**Films that contain germanium and their electron affinity, ionisation energy and band gap**

The table below lists the electron affinity, ionisation energy and band gap of 10 films that contain germanium, calculated with PBEsol in Quantum ESPRESSO. All structures had first been relaxed with a separate method, PBE.

| crystal | crystal structure | film | electron affinity (eV) | ionisation energy (eV) | band gap (eV) |
|---|---|---|---|---|---|
| SiGeO4(010) | Cmmm | 6.2 Å | 5.7 | 8.007 | 2.3 |
| GeSiC2(110) | I-42d | 11.1 Å, H-capped | 2.8 | 4.780 | 1.9 |
| MgGeO3(100) | C2/m | 11.6 Å | 5.2 | 6.885 | 1.7 |
| GeSe2(100) | Fdd2 | 12.7 Å | 4.3 | 5.457 | 1.1 |
| Ge2TeS(010) | Cm | 4.0 Å | 4.0 | 5.043 | 1.0 |
| ZnGeN2(100) | Pna2_1 | 13.8 Å | 4.5 | 5.539 | 1.0 |
| Ge15As2N18(0001) | – | 8 Å, As at the surface | 4.7 | 5.554 | 0.9 |
| GeTe(11-20) | R3m | 10.6 Å | 4.3 | 4.893 | 0.6 |
| GeO2(001) | – | 7 Å, Ge at the surface | 6.6 | 7.100 | 0.5 |
| ZrGeSeO3(001) | – | 11 Å, Se at the surface | 4.6 | 4.874 | 0.3 |

The ionisation energy ranges from 4.780 eV for GeSiC2(110) up to 8.007 eV for SiGeO4(010). There is a clear tendency in the table. Crystals whose ionisation energy is higher usually have an electron affinity that is larger.

Not every pair follows this. For GeSe2(100) and ZrGeSeO3(001) the ionisation energy is 5.457 eV and 4.874 eV, and the electron affinity is 4.3 eV and 4.6 eV, so GeSe2(100) has the higher ionisation energy but the smaller electron affinity. Mean ionisation energy: 6.716 eV for the 4 crystals that contain oxygen, 5.211 eV for all others. With 4.780 eV and 4.874 eV, GeSiC2(110) and ZrGeSeO3(001) are close in ionisation energy, yet their electron affinity is quite different, 2.8 eV and 4.6 eV.